We calculated the defect formation energy, maximum shift of a host atom and outward shift of the neighbours of 12 point defects in crystals that contain tungsten with MACE-MPA-0, using MACE. The results are summarized in the table.

<table>
<tr><th>crystal</th><th>crystal structure</th><th>defect</th><th>defect formation energy (eV)</th><th>max. shift of a host atom (Å)</th><th>mean outward shift of neighbours (Å)</th></tr>
<tr><td>TaWC2</td><td>Pmm2</td><td>Ta vacancy, cell of 31 atoms</td><td>4.617</td><td>0.1</td><td>0.079</td></tr>
<tr><td>WTeSe</td><td>–</td><td>W-on-Se antisite, sheet, cell of 36 atoms</td><td>4.290</td><td>0.3</td><td>0.214</td></tr>
<tr><td>TaWSi4</td><td>Cmmm</td><td>W vacancy, cell of 35 atoms</td><td>3.186</td><td>0.0</td><td>-0.013</td></tr>
<tr><td>WMo</td><td>CsCl type</td><td>W vacancy, cell of 31 atoms</td><td>3.036</td><td>0.0</td><td>-0.007</td></tr>
<tr><td>ZrWN2</td><td>P-6</td><td>Zr vacancy (6-fold site), cell of 35 atoms</td><td>2.792</td><td>0.4</td><td>-0.092</td></tr>
<tr><td>Pt6WMo2</td><td>C2/m</td><td>Pt vacancy (next to 5 Mo and 7 Pt), cell of 26 atoms</td><td>2.229</td><td>0.1</td><td>-0.035</td></tr>
<tr><td>WMoSi4</td><td>P2_1/m</td><td>Si vacancy (next to 3 Mo, 5 Si and 2 W), cell of 23 atoms</td><td>2.038</td><td>0.1</td><td>-0.016</td></tr>
<tr><td>TiAl6W</td><td>C2/m</td><td>W-on-Al antisite (next to 8 Al, 1 Ti and 3 W), cell of 24 atoms</td><td>1.367</td><td>0.1</td><td>-0.011</td></tr>
<tr><td>TaWMo2N4</td><td>P3m1</td><td>N vacancy (next to 1 Mo and 3 W), cell of 31 atoms</td><td>1.093</td><td>0.4</td><td>-0.332</td></tr>
<tr><td>W2SiGe</td><td>Pmm2</td><td>W vacancy (next to 4 Ge and 2 Si), cell of 31 atoms</td><td>0.829</td><td>0.2</td><td>-0.112</td></tr>
<tr><td>WMoSi2C4</td><td>P3m1</td><td>C vacancy (next to 3 Mo and 1 Si), cell of 31 atoms</td><td>0.724</td><td>0.2</td><td>-0.183</td></tr>
<tr><td>NbWMo</td><td>P3m1</td><td>Mo-on-Nb antisite, cell of 27 atoms</td><td>-0.049</td><td>0.0</td><td>-0.020</td></tr>
</table>

As a rule, the defect formation energy is higher where the outward shift of the neighbours is larger, though the trend is not strict. Compare the W-on-Al antisite in TiAl6W with the Zr vacancy in ZrWN2: the outward shift of the neighbours is -0.011 Å for the W-on-Al antisite in TiAl6W and -0.092 Å for the Zr vacancy in ZrWN2, so the W-on-Al antisite in TiAl6W has the larger outward shift of the neighbours. Its defect formation energy, however, is lower, 1.367 eV against 2.792 eV. The same kind of exception appears for the Mo-on-Nb antisite in NbWMo and the N vacancy in TaWMo2N4. Of the two, the Mo-on-Nb antisite in NbWMo has the larger outward shift of the neighbours, -0.020 Å against -0.332 Å, but its defect formation energy is lower: -0.049 eV against 1.093 eV for the N vacancy in TaWMo2N4. All defects are taken as neutral. Their energies refer to atoms exchanged with the pure elements.